**Results for crystals of space group P-4m2 that contain carbon: band gap, transverse speed of sound, longitudinal speed of sound and Young's modulus**

For 6 crystals of space group P-4m2 that contain carbon, I calculated the band gap, transverse speed of sound, longitudinal speed of sound and Young's modulus with LDA as implemented in CP2K. The results are collected in the following table.

| crystal | band gap (eV) | transverse speed of sound (km/s) | longitudinal speed of sound (km/s) | Young's modulus (GPa) |
|---|---|---|---|---|
| GeC3 | 1.509 | 6.9 | 10.71 | 593.74 |
| GePbC2 | 1.363 | 3.6 | 5.81 | 274.05 |
| SiC3 | 1.343 | 9.1 | 14.07 | 648.46 |
| TiSiC2 | 0.242 | 4.1 | 8.80 | 168.97 |
| GeSn2C | 0.000 | 2.8 | 4.84 | 125.52 |
| Ge3C | 0.000 | 3.7 | 6.11 | 194.81 |

There is a general tendency for the longitudinal speed of sound to be higher when the Young's modulus is higher. For GePbC2 and TiSiC2, the trend is reversed: GePbC2 has the higher Young's modulus of the two (274.05 GPa and 168.97 GPa), but the longitudinal speed of sound of GePbC2 (5.81 km/s) is lower than that of TiSiC2 (8.80 km/s). In this set, the Young's modulus is highest for SiC3 and lowest for GeSn2C.

The band gaps reported here were calculated with LDA, which usually underestimates them compared with measurement.